**Computed effective hole mass and mean nearest-neighbour distance across crystals of three elements**

Set: 9 crystals of three elements. Quantities: effective hole mass and mean nearest-neighbour distance. Source: WC calculations in GPAW 26.7.0.

| crystal | hole mass (mₑ) | mean nearest-neighbour distance (Å) |
|---|---|---|
| YScO3 (P3m1) | 0.884 | 2.15 |
| ScPdP (half-Heusler) | 0.242 | 2.57 |
| YGaO3 (R-3c) | 1.088 | 2.02 |
| GaBN2 (P3m1) | 0.677 | 1.66 |
| Al3As2P (Cm) | 0.266 | 2.41 |
| SrAg2Se2 (P-3m1) | 0.160 | 2.78 |
| MgAl2S4 (spinel) | 0.805 | 2.41 |
| Al3Sb2As (I-4m2) | 0.183 | 2.58 |
| SnSiO4 (P-4m2) | 1.432 | 1.84 |

The mean nearest-neighbour distance spans from 1.66 Å for GaBN2 to 2.78 Å for SrAg2Se2. In most cases, where the mean nearest-neighbour distance is larger, the effective hole mass is smaller. Compare YScO3 and GaBN2. YScO3 has the larger mean nearest-neighbour distance, 2.15 Å against 1.66 Å. Its effective hole mass, 0.884 mₑ, is still larger than the 0.677 mₑ of GaBN2.